**Computed Fermi velocity and lattice parameter a of crystals with the half-Heusler structure that contain silicon**

Each row is one of 6 crystals with the half-Heusler structure that contain silicon. The columns hold the Fermi velocity and lattice parameter a. We calculated them in SIESTA with vdW-DF-cx.

| crystal | mean Fermi velocity (×10⁵ m/s) | a (Å) |
|---|---|---|
| NiPdSi | 6.93 | 5.56 |
| NiPtSi | 6.81 | 5.58 |
| CoSiGe | 6.13 | 5.51 |
| NiIrSi | 3.79 | 5.52 |
| CoRuSi | 2.26 | 5.47 |
| CoNiSi | 1.75 | 5.32 |

Compare the lattice parameter a with the Fermi velocity. On the whole, a larger lattice parameter a comes with a higher Fermi velocity. Compare NiPtSi with NiPdSi. The lattice parameter a is 5.58 Å for NiPtSi and 5.56 Å for NiPdSi. By the tendency, you would expect the opposite of what we find: the Fermi velocity of NiPtSi is lower, 6.81 ×10⁵ m/s against 6.93 ×10⁵ m/s.

The mean Fermi velocity is 3.38 ×10⁵ m/s for the 3 crystals that contain cobalt. It is 5.84 ×10⁵ m/s for all the others. The highest Fermi velocity belongs to NiPdSi (6.93 ×10⁵ m/s). The lowest Fermi velocity belongs to CoNiSi (1.75 ×10⁵ m/s).